Calculated longitudinal speed of sound, Fermi velocity and density for crystals that contain tantalum

Calculations with PBEsol in the unnamed code gave longitudinal speed of sound, Fermi velocity and density for 12 crystals that contain tantalum, as tabulated below.

| crystal | longitudinal speed of sound (km/s) | mean Fermi velocity (×10⁵ m/s) | density (g/cm³) |
|---|---|---|---|
| TiTaN2 (P-3m1) | 7.55 | 3.558 | 10.526 |
| TaAlN2 (P3m1) | 6.13 | 3.157 | 8.317 |
| TaNiSi (half-Heusler) | 5.54 | 3.859 | 10.069 |
| TaCo2Mo (Cmmm) | 5.45 | 4.015 | 12.551 |
| TaNbMo2 (P2/m) | 5.38 | 6.198 | 11.845 |
| TaNbRuW (F-43m) | 5.38 | 3.331 | 14.647 |
| ZrTaSi2 (P4/mmm) | 5.38 | 4.454 | 7.717 |
| TaRe2 (CdI2 type) | 5.10 | 6.256 | 19.789 |
| TiTaRe2 (P4mm) | 5.03 | 5.546 | 16.210 |
| ZrTaGe2 (R-3m) | 4.87 | 4.515 | 9.320 |
| TaNbW2 (F-43m) | 4.74 | 7.180 | 16.182 |
| TiTaW2 (P4mm) | 4.57 | 4.405 | 15.332 |

- Fermi velocity is highest for TaNbW2 (7.180 ×10⁵ m/s) and lowest for TaAlN2 (3.157 ×10⁵ m/s).
- Fermi velocity and longitudinal speed of sound tend to move in opposite directions: where Fermi velocity is higher, longitudinal speed of sound is usually lower.
- TaNbMo2 and TiTaW2 do not fit this pattern. Fermi velocity is higher for TaNbMo2 (6.198 ×10⁵ m/s against 4.405 ×10⁵ m/s), while its longitudinal speed of sound is higher (5.38 km/s against 4.57 km/s).
- Mean Fermi velocity is 5.570 ×10⁵ m/s for the 3 crystals that contain niobium and 4.418 ×10⁵ m/s for the rest.